## Crystals with the zinc-blende structure that contain nitrogen: density and lattice parameter a

In this exercise we look at 6 crystals with the zinc-blende structure that contain nitrogen. Their density and lattice parameter a were calculated with CHGNet 0.3.0, using the chgnet package, and are listed in the table. Only the formula is needed for the mean atomic mass, so it does not depend on the calculations.

```
crystal,density (g/cm³),a (Å),mean atomic mass (u)
BN,3.5,3.62,12.4
AlN,3.2,4.40,20.5
VN,4.8,4.47,32.5
CoN,6.3,4.26,36.5
GaN,6.0,4.54,41.9
InN,6.6,5.05,64.4
```

InN has the highest density in the table, 6.6 g/cm³, and AlN the lowest, 3.2 g/cm³. A higher mean atomic mass mostly goes with a higher density in this table. Compare AlN with BN. The mean atomic mass of AlN is higher (20.5 u against 12.4 u), while its density is lower (3.2 g/cm³ against 3.5 g/cm³). Although the atoms of AlN are heavier, AlN is less dense than BN because they take up more room, 10.64 Å³ per atom against 5.94 Å³. Density is mean atomic mass divided by volume per atom, so the extra volume outweighs the extra mass. For BN 3.5 g/cm³, AlN 3.2 g/cm³, GaN 6.0 g/cm³, InN 6.6 g/cm³, where a single element moves down its group, the density shows no steady trend.